Volume per atom and band gap of crystals of 5 elements

We calculated the volume per atom and band gap of 12 crystals of 5 elements with PBEsol in VASP 6.6.1. The results are collected in the table below.

```
crystal         structure  volume per atom (Å³)  band gap (eV)
TaInBiSbO8             Cm                  13.5           2.09
Sc2Al3InCd3O12         Cm                  12.0           1.84
BaSrTiPbO6          F-43m                  13.7           1.70
ScZn2GaIn2O8           Pm                  12.1           1.54
ZrHf2BCN               Pm                  12.5           0.00
HfTa2W2MoC6            Pm                  10.8           0.00
Ta4Nb4SiCN4          C222                  12.8           0.00
AlGa2BP2N2             Pm                  13.4           0.00
In12BiSb2As3P6         P1                  28.5           0.00
YSc3Ga3In2As9        P31m                  20.7           0.00
Ni8Cu2Ag2Sn3Sb     I4/mmm                  13.5           0.00
Zr2HfTaNb4W4         Pmm2                  18.5           0.00
```

The largest volume per atom in the table belongs to In12BiSb2As3P6 (28.5 Å³), and the smallest to HfTa2W2MoC6 (10.8 Å³). For these crystals, the volume per atom and the band gap are not related in any obvious way. With PBEsol, calculated band gaps usually come out smaller than the measured values. These calculations say nothing about whether every crystal listed can actually be made. Some are known only from calculations.